**Calculated band gap, mean nearest-neighbour distance, surface energy and ionisation energy for films with (11-20) faces**

This table contains 14 films with (11-20) faces with their band gap, mean nearest-neighbour distance, surface energy and ionisation energy, calculated with PBEsol in Quantum ESPRESSO.

```
crystal             crystal structure    film  band gap (eV)  mean nearest-neighbour distance (Å)  surface energy (J/m²)  ionisation energy (eV)
CsNbF6(11-20)                     R-3  12.0 Å          5.445                               2.0475                    0.1                   9.460
AlGaO3(11-20)                     R-3   9.8 Å          2.353                               1.8544                    1.8                   7.080
Li2TaNbO6(11-20)                  R-3   7.7 Å          2.784                               1.9202                    1.2                   6.960
Al2O3(11-20)                      R3m   6.0 Å          4.016                               1.7821                    1.2                   6.721
CdS(11-20)                   wurtzite   4.1 Å          2.331                               2.4464                    0.3                   6.141
ZnS(11-20)                        R3m   5.7 Å          2.654                               2.2624                    0.5                   6.137
K5Br2Cl3(11-20)                  R-3m   4.5 Å          4.369                               2.9839                    0.2                   5.877
GaAlN2(11-20)                    P3m1   9.4 Å          2.323                               1.8657                    2.1                   5.872
Cd3TeSe2(11-20)                  P3m1   8.8 Å          1.293                               2.6247                    0.3                   5.525
Al3In2As3P2(11-20)                R3m   8.1 Å          1.172                               2.4183                    0.7                   5.341
GaInSbAs(11-20)                  P3m1   4.3 Å          1.488                               2.5021                    0.4                   5.224
Hg2TeS(11-20)                     R3m   6.6 Å          0.738                               2.5719                    0.2                   5.206
CdSiP2(11-20)                     R3m   7.8 Å          0.503                               2.2714                    0.4                   5.177
GaInSb2(11-20)                   P3m1   4.5 Å          1.263                               2.6471                    0.4                   5.069
```

Band gap and ionisation energy tend to rise together across the table. One exception: band gap is 4.369 eV for K5Br2Cl3(11-20) and 2.353 eV for AlGaO3(11-20), while ionisation energy is 5.877 eV for K5Br2Cl3(11-20) and 7.080 eV for AlGaO3(11-20), so the ionisation energy of K5Br2Cl3(11-20) is lower despite its larger band gap. A further exception is GaInSb2(11-20), which has the larger band gap (1.263 eV against 0.738 eV for Hg2TeS(11-20)), yet its ionisation energy is lower than that of Hg2TeS(11-20) (5.069 eV against 5.206 eV).